Maximum atomic spin moment and volume per atom for crystals of space group Fd-3m that contain fluorine

Calculated maximum atomic spin moment and volume per atom for 11 crystals of space group Fd-3m that contain fluorine are given in the table. The calculations used PBE+U as implemented in VASP. For clarity, the mean atomic mass is derived from the formula and is not a calculated result.

| crystal | max. spin moment of an atom (μB) | mean atomic mass (u) | volume per atom (Å³) |
|---|---|---|---|
| Cd2Ni2OF6 | 1.83 | 43 | 12.7 |
| Zn2Ni2OF6 | 1.83 | 34 | 11.4 |
| Mg2Co2OF6 | 2.77 | 27 | 11.5 |
| KCrF4 | 2.96 | 28 | 13.3 |
| Cd2Fe2OF6 | 3.78 | 42 | 13.4 |
| Fe2Hg2OF6 | 3.84 | 58 | 14.0 |
| Mn2Ag2OF6 | 4.43 | 41 | 13.9 |
| Mn2Cu2OF6 | 4.52 | 33 | 12.5 |
| Mn2Hg2OF6 | 4.60 | 58 | 14.6 |
| Mg2Mn2OF6 | 4.68 | 26 | 11.8 |
| Mn2Co2OF6 | 4.69 | 33 | 12.2 |

Zn2Ni2OF6 shows the smallest volume per atom (11.4 Å³), and Mn2Hg2OF6 the largest (14.6 Å³). On the whole, the mean atomic mass follows the volume per atom: where the volume per atom is larger, the mean atomic mass is usually higher too. This does not hold for KCrF4 and Zn2Ni2OF6. Although the volume per atom of KCrF4 is larger (13.3 Å³ compared with 11.4 Å³), its mean atomic mass is lower (28 u compared with 34 u). Mn2Ag2OF6 and Cd2Ni2OF6 form a further exception: Mn2Ag2OF6 has the larger volume per atom (13.9 Å³ against 12.7 Å³), yet its mean atomic mass of 41 u is lower than the 43 u of Cd2Ni2OF6. For Fe2Hg2OF6 the volume per atom is 14.0 Å³, and for Mn2Ag2OF6 it is 13.9 Å³, so the two are close. Their mean atomic masses, however, are 58 u and 41 u.

It should be kept in mind that such calculations do not show whether every one of these crystals can be made. Some are known only as hypothetical structures.